We consider 6 crystals of space group Cmcm. Their minimum direct gaps, given in the table, are results of rev-vdW-DF2 calculations carried out in CP2K. The geometries were not optimized anew: they had been relaxed beforehand with r2SCAN. The column of mean atomic masses is derived from the formulas and not from the calculations.

| crystal | mean atomic mass (u) | minimum direct gap (eV) |
|---|---|---|
| Te6Br2O11 | 58 | 2.648 |
| InI | 121 | 1.331 |
| CsYHgSe3 | 110 | 1.433 |
| Hf3N2O3 | 76 | 3.583 |
| ZrAl2O5 | 28 | 4.987 |
| MgSO4 | 20 | 5.807 |

A larger minimum direct gap is generally accompanied by a lower mean atomic mass in this table. One exception is Hf3N2O3. Its minimum direct gap of 3.583 eV exceeds the 2.648 eV of Te6Br2O11, while its mean atomic mass, at 76 u, is higher than that of Te6Br2O11, at 58 u. The minimum direct gap is largest for MgSO4, which reaches 5.807 eV, and smallest for InI, which has 1.331 eV.